# Computed surface energy and mean nearest-neighbour distance of films that contain selenium

For 10 films that contain selenium, the surface energy and mean nearest-neighbour distance were calculated with PET-MAD-S 1.6+D3(BJ) using UPET, and the results are collected in the table.

```
crystal             crystal structure    film  surface energy (J/m²)  mean nearest-neighbour distance (Å)
Cd5Se2S3(010)                      Cm   6.3 Å                    0.6                                2.507
Zn2TeSe(11-20)                    R3m   6.3 Å                    0.5                                2.448
KHgSe(001)                       C2/m   7.2 Å                    0.3                                2.939
GaCu2BSe4(100)                    I-4  10.8 Å                    1.1                                2.161
HgSe(110)                 zinc blende   4.3 Å                    0.3                                2.582
PdPtSe2S2(001)                 P2_1/c   5.6 Å                    0.7                                2.259
Mg2HgTe2Se(100)                  Imm2   9.0 Å                    0.4                                2.667
GaCuSe2(110)                    I-42d   6.0 Å                    0.6                                2.352
MgZn4SeS4(11-20)                  R3m   7.8 Å                    0.6                                2.298
Zn2Cd3Se2S3(11-20)                R3m   4.0 Å                    0.5                                2.370
```

On the whole, the mean nearest-neighbour distance was smaller where the surface energy was higher, although the tendency was not strict. Against this tendency, Cd5Se2S3(010) had a higher surface energy than Zn2Cd3Se2S3(11-20) (0.6 J/m² against 0.5 J/m²) but a mean nearest-neighbour distance that was larger (2.507 Å against 2.370 Å). Among the crystals in the table, 3 contain mercury. Their mean surface energy came to 0.3 J/m², while the remaining crystals averaged 0.7 J/m².